For 10 crystals of space group Immm, the table gives the volume per atom and formation energy as calculated in VASP 6.6.1 at the PBE level. The mean atomic mass is not a calculated result. It follows directly from the formula.

```
crystal,volume per atom (Å³),formation energy (eV/atom),mean atomic mass (u)
Sc2TiN3,10.8,-1.85,30.0
YAl6Fe6,14.1,-0.39,45.1
TmAl6Fe6,14.0,-0.39,51.2
ZrHfGe2S8,21.6,-0.70,56.0
TbCr2Fe10,12.6,0.00,63.2
LaDyNi10,13.8,-0.31,74.0
MgZr2TiBi2,23.1,-0.17,112.1
Ho6GaCo2,23.7,-0.30,130.8
Tm6GaCo2,23.1,-0.32,133.5
Tb3Fe2Pd2Pb4,23.0,-0.16,148.2
```

The formation energy ranges from -1.85 eV/atom for Sc2TiN3 to 0.00 eV/atom for TbCr2Fe10. The mean atomic mass and the formation energy tend to rise together: a higher mean atomic mass usually comes with a higher formation energy. The tendency does not hold for Tm6GaCo2 and TbCr2Fe10. Although Tm6GaCo2 has a higher mean atomic mass (133.5 u against 63.2 u), its formation energy of -0.32 eV/atom is lower than the 0.00 eV/atom of TbCr2Fe10.